# Computed values for films that contain arsenic: electron affinity, ionisation energy and minimum direct gap

The table below lists the calculated electron affinity, ionisation energy and minimum direct gap of 11 films that contain arsenic, obtained with PBE+D3(BJ) in CP2K. We used crystal structures relaxed earlier with PBE.

```json
[
  {"crystal": "Al3In2Sb4As(11-20)", "crystal structure": "R3m", "film": "6.7 Å", "electron affinity (eV)": 4.62, "ionisation energy (eV)": 4.877, "minimum direct gap (eV)": 0.38},
  {"crystal": "Ga2SbAs(11-20)", "crystal structure": "R3m", "film": "6.4 Å", "electron affinity (eV)": 4.62, "ionisation energy (eV)": 4.787, "minimum direct gap (eV)": 0.50},
  {"crystal": "GaIn2SbAs2(11-20)", "crystal structure": "P3m1", "film": "8.8 Å", "electron affinity (eV)": 3.98, "ionisation energy (eV)": 4.764, "minimum direct gap (eV)": 0.79},
  {"crystal": "Ga3AlAs4(010)", "crystal structure": "Cm", "film": "6.1 Å", "electron affinity (eV)": 4.47, "ionisation energy (eV)": 5.369, "minimum direct gap (eV)": 0.91},
  {"crystal": "Ga2AsN(11-20)", "crystal structure": "P3m1", "film": "5.4 Å", "electron affinity (eV)": 4.58, "ionisation energy (eV)": 5.075, "minimum direct gap (eV)": 0.94},
  {"crystal": "In2AsP(11-20)", "crystal structure": "R3m", "film": "8.6 Å", "electron affinity (eV)": 4.08, "ionisation energy (eV)": 5.072, "minimum direct gap (eV)": 1.00},
  {"crystal": "InAs(11-20)", "crystal structure": "wurtzite", "film": "8.7 Å", "electron affinity (eV)": 3.96, "ionisation energy (eV)": 4.991, "minimum direct gap (eV)": 1.04},
  {"crystal": "GaIn2AsP2(010)", "crystal structure": "Imm2", "film": "4.2 Å", "electron affinity (eV)": 3.89, "ionisation energy (eV)": 5.059, "minimum direct gap (eV)": 1.17},
  {"crystal": "Al2Ga2InAs5(010)", "crystal structure": "Cm", "film": "8.2 Å", "electron affinity (eV)": 3.94, "ionisation energy (eV)": 5.102, "minimum direct gap (eV)": 1.31},
  {"crystal": "GaAlAs2(11-20)", "crystal structure": "R3m", "film": "4.1 Å", "electron affinity (eV)": 3.68, "ionisation energy (eV)": 5.422, "minimum direct gap (eV)": 1.85},
  {"crystal": "Al2InAs2P(100)", "crystal structure": "Imm2", "film": "4.1 Å", "electron affinity (eV)": 3.74, "ionisation energy (eV)": 5.675, "minimum direct gap (eV)": 2.01}
]
```

The minimum direct gap and the electron affinity tend to run counter to each other, with a larger minimum direct gap generally accompanied by a smaller electron affinity. Not every crystal follows this pattern. Compare Ga2AsN(11-20) and GaIn2SbAs2(11-20), whose minimum direct gap values are 0.94 eV and 0.79 eV, respectively. Although the minimum direct gap of Ga2AsN(11-20) is larger, its electron affinity (4.58 eV) is larger than that of GaIn2SbAs2(11-20) (3.98 eV). On average, the electron affinity comes to 4.41 eV for the 3 crystals that contain antimony and to 4.04 eV for the others.